Volume per atom and density for a set of elemental crystals

The table below lists the volume per atom and density of 10 elemental crystals, all calculated with RPBE+D4 in the unnamed plane-wave code.

```
crystal  structure  volume per atom (Å³)  density (g/cm³)
Co           P-3m1                  10.6             9.26
Ni             bcc                  10.6             9.18
Rh             fcc                  13.4            12.76
Ru             hcp                  13.5            12.45
Re             hcp                  14.6            21.18
Pd             bcc                  15.0            11.75
W              bcc                  15.7            19.41
Al             bcc                  15.9             2.81
Ag             fcc                  16.9            10.61
In             hcp                  26.3             7.25
```

Knowing the density of a crystal in this table tells us little about its volume per atom. The density of a crystal is its mean atomic mass divided by its volume per atom. With the mass in u and the volume in Å³, multiplying by 1.6605 gives the density in g/cm³. Of the crystals listed, Re has the highest density, 21.18 g/cm³, and Al the lowest, 2.81 g/cm³.